For 6 crystals that contain germanium, the band gap and effective electron mass were calculated with LDA using VASP, and the results are collected below. Crystal structures were taken from earlier HSE06 relaxations. The listed mean atomic mass derives from composition alone, not from the calculations.

```
crystal	structure	band gap (eV)	mean atomic mass (u)	electron mass (mₑ)
Cd4SiGeO8	P2/m	0.83	48.5	0.17
SiGe5N8	Pm	2.69	35.9	0.31
Al2GeSe	I-42d	1.15	51.4	0.33
SiGe4Sn3C8	Fmm2	1.42	48.2	0.37
Ca2Ge3O8	C2/m	3.18	32.8	0.38
Si3Ge4SnC8	Fmm2	1.55	36.8	0.39
```

Crystals with a higher mean atomic mass tend to have a smaller band gap. Exceptions exist. One is Al2GeSe, whose mean atomic mass of 51.4 u is higher than the 48.5 u of Cd4SiGeO8, while its band gap of 1.15 eV is larger than the 0.83 eV of Cd4SiGeO8. Ca2Ge3O8 has the largest band gap (3.18 eV) and Cd4SiGeO8 the smallest band gap (0.83 eV). Band gaps calculated with LDA are usually smaller than measured ones.